Table of band gaps for crystals that contain oxygen

For 18 crystals that contain oxygen, the band gaps given here come from r2SCAN calculations run in GPAW. The geometries were relaxed with PBEsol prior to these calculations. The mean atomic mass needs no calculation of the crystal and is derived from the formula alone. Not every crystal listed here has necessarily been made. Some are known only from calculations, which cannot show whether synthesis is possible.

```
crystal,structure,mean atomic mass (u),band gap (eV)
Cs2TaNbO6,P4/mmm,63.57,1.8
Ta2O5,Pmmn,63.13,2.7
KLaHf2O6,Pmm2,63.10,4.1
PbTiO3,R3m,60.61,2.4
CaZrTiPbO6,Pm,48.24,3.3
KLaZrNbO6,F-43m,45.81,0.0
KBaZrNbO6,F-43m,45.66,2.8
BaSO3,P2_1/m,43.48,4.8
NbO2,rutile,41.63,0.0
MgZn4CdO6,P3,41.19,1.4
Sc2TaNbO8,P1,40.98,3.2
Ti2SO,Imm2,35.95,0.0
SnSiO4,P2_1,35.13,3.1
GeO2,Pbcn,34.88,2.5
Ca4P2O,I4/mmm,34.04,1.6
ZrTiO4,C2/m,33.85,3.2
Si2SnO6,C222,30.10,4.0
YInH6O6,P-6,21.84,3.7
```

The table gives no sign of a systematic relation between band gap and mean atomic mass. Averaged over the 5 crystals that contain niobium, the band gap is 1.6 eV, compared with 2.8 eV for the rest.